This exercise uses calculated data for 7 crystals that contain sulfur. The table gives density and shear modulus, obtained with PET-MAD-S 1.6+D3(BJ) in UPET 0.3.1.

| crystal | density (g/cm³) | shear modulus (GPa) |
|---|---|---|
| Ga5InS6 (Cm) | 4.1 | 21 |
| Cd4HgS5 (Imm2) | 5.4 | 13 |
| AlGaAg2S4 (I-4) | 4.4 | 19 |
| GaInS2 (R3m) | 4.4 | 20 |
| Cd3HgSe3S (Pm) | 6.0 | 14 |
| Ga4Se3S (P3m1) | 4.8 | 21 |
| In4Se3S (Cm) | 5.3 | 16 |

Split the table into two groups. The 4 crystals that contain gallium have a mean shear modulus of 20 GPa. The others have a mean of 14 GPa. A tendency appears when we sort by the shear modulus. As the shear modulus becomes higher, the density mostly becomes lower. Ga4Se3S and AlGaAg2S4 run against this tendency. Although Ga4Se3S has the higher shear modulus (21 GPa, compared with 19 GPa for AlGaAg2S4), its density of 4.8 g/cm³ is higher than the 4.4 g/cm³ of AlGaAg2S4.